Calculated ionisation energy, band gap and electron affinity of films with (010) faces

The table below lists the ionisation energy, band gap and electron affinity of 8 films with (010) faces, calculated with AM05 in SIESTA. The geometries come from an earlier relaxation with PBE.

```
crystal         crystal structure                   film  ionisation energy (eV)  band gap (eV)  electron affinity (eV)
Ga2S3(010)                     Cc                  9.8 Å                   5.935          1.865                   4.070
NaAlO2(010)                Pna2_1                  3.5 Å                   5.240          2.737                   2.502
Al2GaAs2P(010)               Imm2                 12.0 Å                   5.145          1.133                   4.012
Ga3AlAs4(010)                  Cm                  8.2 Å                   4.957          1.164                   3.793
GaInAsP(010)               Pmc2_1                  7.2 Å                   4.819          1.167                   3.652
Ba2LaNbO6(010)               C2/m                 12.3 Å                   4.690          3.026                   1.664
HfO2(010)                  P2_1/c                  5.2 Å                   3.673          2.374                   1.299
Y3Sc2InN6(010)                  –  7 Å, Y at the surface                   3.002          0.673                   2.329
```

Crystals with a higher ionisation energy generally have a larger electron affinity as well. Compared with Ga3AlAs4(010), NaAlO2(010) has a higher ionisation energy (5.240 eV versus 4.957 eV) but a smaller electron affinity (2.502 eV versus 3.793 eV), contrary to the general pattern.

The 4 crystals that contain gallium have a mean ionisation energy of 5.214 eV, compared with 4.151 eV for the rest. With almost equal ionisation energy values of 5.240 eV and 5.145 eV, NaAlO2(010) and Al2GaAs2P(010) nevertheless show distinctly different electron affinity values, 2.502 eV and 4.012 eV.